Defect formation energy and gap between filled and empty levels for a set of point defects in crystals that contain oxygen

For 8 point defects in crystals that contain oxygen, the defect formation energy and gap between filled and empty levels below were calculated with PBE in Quantum ESPRESSO 7.5.

```
crystal     crystal structure                                                                        defect  defect formation energy (eV)  gap between filled and empty levels (eV)
SiGeO4                   Cmmm                                           Ge-on-Si antisite, cell of 48 atoms                           3.1                                      2.69
MgZnO2                   Cmmm                                     O vacancy (site 2 of 2), cell of 31 atoms                           4.5                                      2.09
YGaIn2O6                   R3                                            Ga-on-Y antisite, cell of 40 atoms                           4.9                                      1.70
Mg6ZnCdO8              P4/mmm                             Cd-on-Mg antisite (site 2 of 3), cell of 32 atoms                           4.3                                      1.08
Li2NbCo3O8             P6_3mc                                     O vacancy (site 4 of 4), cell of 27 atoms                           4.0                                      0.06
YAuO2                P6_3/mmc  Y-on-Au antisite, −1.5% biaxial strain in the (0001) plane, cell of 32 atoms                          −2.5                                      0.02
Li5CuSO2               P4/mmm                                            S-on-Cu antisite, cell of 36 atoms                           1.5                                      0.00
Mg5Zn2O7                 C2/m                                              H interstitial, cell of 43 atoms                           2.9                                      0.00
```

At 4.9 eV, the defect formation energy of the Ga-on-Y antisite in YGaIn2O6 is the highest. At −2.5 eV, that of the Y-on-Au antisite in YAuO2 is the lowest. Where the defect formation energy is higher, the gap between filled and empty levels tends to be larger as well. The tendency does not hold for the Ga-on-Y antisite in YGaIn2O6 against the Ge-on-Si antisite in SiGeO4. With a defect formation energy of 4.9 eV against 3.1 eV, the Ga-on-Y antisite in YGaIn2O6 still has a gap between filled and empty levels of 1.70 eV, which is smaller than the 2.69 eV of the Ge-on-Si antisite in SiGeO4.